### Crystals of four elements: band gap, minimum optical phonon frequency, bulk modulus and transverse speed of sound

Below are 20 crystals of four elements. For each, the table gives band gap, minimum optical phonon frequency, bulk modulus and transverse speed of sound as calculated with r2SCAN in the unnamed plane-wave code.

| crystal | band gap (eV) | min. optical phonon at Γ (cm⁻¹) | bulk modulus (GPa) | transverse speed of sound (km/s) |
|---|---|---|---|---|
| LuSc2AlO6 (R3) | 4.93 | 160.63 | 195 | 3.97 |
| LaScAl2O6 (P-3m1) | 4.00 | 109.77 | 180 | 3.93 |
| ZrTiPb2O6 (Cm) | 3.21 | 32.38 | 117 | 2.26 |
| BeCd3Se2S2 (Cmm2) | 1.76 | 49.87 | 62 | 2.12 |
| ZnCdSeS (Pmm2) | 1.46 | 61.99 | 63 | 2.12 |
| Cs2GePbI6 (Fm-3m) | 1.15 | -28.84 | 19 | 1.44 |
| Mg3Zn2Hg3Se8 (Cmm2) | 1.05 | 19.65 | 53 | 1.79 |
| NaScZn4As4 (P2/m) | 0.20 | 64.69 | 67 | 2.78 |
| CaCdGeP2 (P6_3mc) | 0.19 | 36.33 | 56 | 2.69 |
| CdHgTeS (P-4m2) | 0.15 | 11.88 | 48 | 1.36 |
| TiNbRhMo (F-43m) | 0.00 | 193.63 | 216 | 3.23 |
| Zr2HfNbN4 (I-4m2) | 0.00 | 116.25 | 280 | 4.14 |
| Ti3Al2WC2 (P3m1) | 0.00 | 87.95 | 167 | 4.58 |
| TaAl5CuW (P4/mmm) | 0.00 | 40.87 | 156 | 3.58 |
| TaNb2VC4 (I-4m2) | 0.00 | 163.36 | 316 | 4.89 |
| Zr2HfTiN4 (P4/mmm) | 0.00 | 166.88 | 272 | 4.47 |
| Zr2HfNbN4 (P-6m2) | 0.00 | 102.21 | 279 | 4.20 |
| HfPdRuSi2 (I-4m2) | 0.00 | 91.58 | 200 | 3.07 |
| ZrHfNb2N4 (P-6m2) | 0.00 | 85.11 | 296 | 4.22 |
| HfTi2TaN4 (I-4m2) | 0.00 | 136.27 | 302 | 4.19 |

A higher bulk modulus mostly goes with a higher transverse speed of sound in this table. Compare Zr2HfNbN4 (I-4m2) with Ti3Al2WC2. Zr2HfNbN4 (I-4m2) has the higher bulk modulus (280 GPa against 167 GPa), but its transverse speed of sound is lower (4.14 km/s against 4.58 km/s).

A further case runs against the trend. HfTi2TaN4 has a higher bulk modulus than Zr2HfTiN4 (302 GPa and 272 GPa). Even so, the transverse speed of sound of HfTi2TaN4 is lower than that of Zr2HfTiN4 (4.19 km/s and 4.47 km/s). For bulk modulus, the top value is 316 GPa, for TaNb2VC4. The bottom value is 19 GPa, for Cs2GePbI6. In this table, an imaginary frequency is given with a minus sign. A structure with one is not stable as it stands.